## Crystals that contain hydrogen: band gap, Young's modulus, density and bulk modulus

Calculations with rev-vdW-DF2 in CP2K give the band gap, Young's modulus, density and bulk modulus of the 7 crystals that contain hydrogen listed here.

| crystal | band gap (eV) | Young's modulus (GPa) | density (g/cm³) | bulk modulus (GPa) |
|---|---|---|---|---|
| LuH2 (fluorite) | 0.0 | 158.47 | 9.5 | 99.0 |
| LaH2 (fluorite) | 0.0 | 87.88 | 5.2 | 70.0 |
| Na4HF3 (Pm-3m) | 5.3 | 70.77 | 2.5 | 39.2 |
| Na2HF (P4/mmm) | 3.5 | 64.05 | 2.1 | 35.6 |
| KH (rock salt) | 3.4 | 28.05 | 1.5 | 14.6 |
| RbH (rock salt) | 2.9 | 23.12 | 2.7 | 12.5 |
| CsH (rock salt) | 2.2 | 18.59 | 3.5 | 10.2 |

Of the crystals in the table, LuH2 has the highest density at 9.5 g/cm³, and KH has the lowest, at 1.5 g/cm³. The band gap and the density broadly move in opposite directions: where the band gap is larger, the density is mostly lower. Na4HF3 and KH go against this tendency. The band gap of Na4HF3 is larger (5.3 eV against 3.4 eV), while its density is higher: 2.5 g/cm³ against 1.5 g/cm³. A steady rise in density is seen in KH 1.5 g/cm³, RbH 2.7 g/cm³, CsH 3.5 g/cm³, where one element moves down its group and the rest stays unchanged.